# Crystals that contain iridium: Drude plasma energy and density of states near the Fermi level

Using VASP and PBE, the Drude plasma energy and density of states near the Fermi level were calculated for 10 crystals that contain iridium, as listed in the table below.

```
crystal   structure  Drude plasma energy (eV)  DOS within 0.2 eV of the Fermi level (states/eV per atom)
IrRu4        I4/mmm                     8.869                                                      1.039
PtRhIr2        P4mm                     7.493                                                      1.125
Co3Ir    Cu3Au type                     6.593                                                      1.498
CoIr           C2/m                     5.511                                                      1.267
NiAgIr2        P4mm                     4.784                                                      1.090
PdIrGe       P4/nmm                     4.409                                                      0.699
LaIrSi3        I4mm                     3.876                                                      0.331
IrO2         rutile                     3.750                                                      0.510
IrS2         rutile                     3.709                                                      0.984
LaIrGe3        I4mm                     3.602                                                      0.301
```

The highest density of states near the Fermi level belongs to Co3Ir, and the lowest to LaIrGe3. The density of states near the Fermi level mostly rises along with the Drude plasma energy. IrRu4 and CoIr go against this: IrRu4 has a Drude plasma energy of 8.869 eV and CoIr one of 5.511 eV, but the density of states near the Fermi level is 1.039 states/eV per atom for IrRu4 and 1.267 states/eV per atom for CoIr, so that of IrRu4 is lower.